Using VASP, the maximum shift of a host atom and outward shift of the neighbours were calculated at the PBE level for 9 point defects in crystals that contain arsenic, and the values are summarised in the following table.

| crystal | crystal structure | defect | max. shift of a host atom (Å) | mean outward shift of neighbours (Å) |
|---|---|---|---|---|
| LaSb2As3 | P-6m2 | Sb vacancy, cell of 23 atoms | 0.2 | 0.1 |
| Ga2AsP | R3m | As-on-P antisite, cell of 28 atoms | 0.1 | 0.1 |
| In2SbAs | P3m1 | In-on-Sb antisite, +1% biaxial strain in the (0001) plane, cell of 36 atoms | 0.1 | 0.0 |
| Al3In3As5P | Pmm2 | As-on-In antisite (site 2 of 3), cell of 24 atoms | 0.0 | 0.0 |
| Co2Cu2SbAs | P4mm | Cu-on-Sb antisite, cell of 24 atoms | 0.3 | -0.1 |
| GaInAsP | P3m1 | Ga-on-In antisite, cell of 36 atoms | 0.1 | -0.1 |
| AlGaInAs3 | Imm2 | Ga vacancy, cell of 29 atoms | 0.3 | -0.2 |
| Al6AsP5 | Pmm2 | P vacancy (site 2 of 3), cell of 23 atoms | 0.4 | -0.2 |
| AlGa2SbAs2 | Cm | Ga vacancy (site 3 of 4), cell of 23 atoms | 0.6 | -0.2 |

Broadly speaking, the outward shift of the neighbours and the maximum shift of a host atom move in opposite directions: where the former is larger, the latter is usually smaller. This tendency is not without exceptions. The Sb vacancy in LaSb2As3 has a larger outward shift of the neighbours than the In-on-Sb antisite in In2SbAs (0.1 Å against 0.0 Å), yet its maximum shift of a host atom is larger (0.2 Å against 0.1 Å). The As-on-P antisite in Ga2AsP and the As-on-In antisite in Al3In3As5P likewise run against the trend, since the As-on-P antisite in Ga2AsP has the larger outward shift of the neighbours (0.1 Å against 0.0 Å) but a larger maximum shift of a host atom (0.1 Å against 0.0 Å). The mean maximum shift of a host atom is 0.1 Å for the 4 crystals that contain indium and 0.3 Å for those that do not. The Ga vacancy in AlGa2SbAs2 shows the largest maximum shift of a host atom (0.6 Å) and the As-on-In antisite in Al3In3As5P the smallest (0.0 Å).